For 18 crystals of four elements, the elastic constant C33, formation energy, transverse speed of sound and elastic constant C44 were calculated with MACE-MPA-0, using MACE 0.3.16, and are given below.

\begin{tabular}{lrrrr}
\hline
crystal & C33 (GPa) & formation energy (eV/atom) & transverse speed of sound (km/s) & C44 (GPa) \\
\hline
Ti4VCN4 (R3m) & 443 & -1.489 & 5.384 & 180.75 \\
Li6BrClO2 (P4/mmm) & 98 & -1.840 & 3.968 & 46.33 \\
Zr2TiMo2N5 (R-3m) & 329 & -1.104 & 3.506 & 143.44 \\
ZrHfSiC (P4/mmm) & 340 & -0.343 & 3.483 & 68.52 \\
LaSc2GaO6 (R3) & 199 & -3.204 & 3.419 & 58.91 \\
TiCo6SiGe5 (P6mm) & 400 & -0.312 & 3.414 & 79.67 \\
TiCdSO2 (P4/mmm) & 149 & -1.804 & 3.364 & 25.71 \\
SrHf2PbO6 (P4/mmm) & 320 & -3.115 & 3.221 & 74.90 \\
Sc2SnPbO6 (R-3) & 202 & -2.508 & 3.078 & 44.49 \\
La2MgHfO6 (R3) & 113 & -3.507 & 2.994 & 65.92 \\
YNbNi2Sn2 (R3m) & 185 & -0.485 & 2.835 & 61.57 \\
CaRhSO2 (P4/mmm) & 69 & -1.164 & 2.819 & 17.91 \\
GaIn2Cu3O6 (P-3m1) & 316 & -1.303 & 2.560 & 23.13 \\
TiCu2AgMo (I4mm) & 151 & 0.158 & 2.138 & 68.15 \\
TiIrRuW (P4mm) & 313 & -0.222 & 1.969 & 109.20 \\
Mg6CdTe5Se2 (R3m) & 67 & -0.922 & 1.870 & 11.04 \\
Cs2GaAuI6 (P4/mmm) & 19 & -0.923 & 1.237 & 7.39 \\
Sc2FeGe2Sn4 (I4/mmm) & 135 & -0.155 & 1.052 & 0.42 \\
\hline
\end{tabular}

No crystal in the table had an elastic constant C33 above that of Ti4VCN4, which was 443 GPa, or below that of Cs2GaAuI6, which was 19 GPa. The elastic constant C44 tended to follow the elastic constant C33. Crystals whose elastic constant C33 was higher generally showed a higher elastic constant C44. One counterexample was GaIn2Cu3O6, whose elastic constant C33 of 316 GPa was higher than that of La2MgHfO6, at 113 GPa. Its elastic constant C44, 23.13 GPa, was nevertheless lower than the 65.92 GPa found for La2MgHfO6. Of the crystals in the table, 6 contain titanium. Their elastic constant C33 averaged 298 GPa, whereas the others averaged 172 GPa. A pair with nearly equal elastic constant C33 was GaIn2Cu3O6, at 316 GPa, and TiIrRuW, at 313 GPa. The elastic constant C44 was 23.13 GPa for the first and 109.20 GPa for the second.